## Results for crystals of two elements: band gaps

We consider 12 crystals of two elements. Their band gaps were computed in VASP at the evGW0@PBEsol level and are listed below. A prior relaxation with r2SCAN+rVV10 provided the crystal structures. The mean atomic mass depends only on the formula. It is therefore not an outcome of the calculations.

```
crystal	mean atomic mass (u)	band gap (eV)
GeH4 (P2_12_12_1)	15.3	9.167
CO2 (Pa-3)	14.7	11.092
CO2 (Cmce)	14.7	10.847
PbO (Pbcm)	111.6	2.659
MoS2 (P6_3/mmc)	53.4	1.325
MoTe2 (P6_3/mmc)	117.0	0.985
GeH4 (C2/c)	15.3	2.879
CO2 (Pbcn)	14.7	10.865
GeSe (Pnma)	75.8	1.138
SnO (Pbcm)	67.4	2.434
MoSe2 (P6_3/mmc)	84.6	1.188
Se2C (Pa-3)	56.7	4.504
```

An inverse trend is visible. Crystals with a higher mean atomic mass mostly show a smaller band gap. Not every pair follows this. PbO has a mean atomic mass of 111.6 u, and MoS2 one of 53.4 u. The band gap of PbO is larger, however, at 2.659 eV compared with 1.325 eV. The 4 crystals that contain carbon have a mean band gap of 9.327 eV. For the others, the mean is 2.722 eV. The series MoS2 1.325 eV, MoSe2 1.188 eV, MoTe2 0.985 eV follows one group downwards. At each step the band gap becomes smaller. The band gap spans a range from 0.985 eV for MoTe2 to 11.092 eV for CO2 (Pa-3).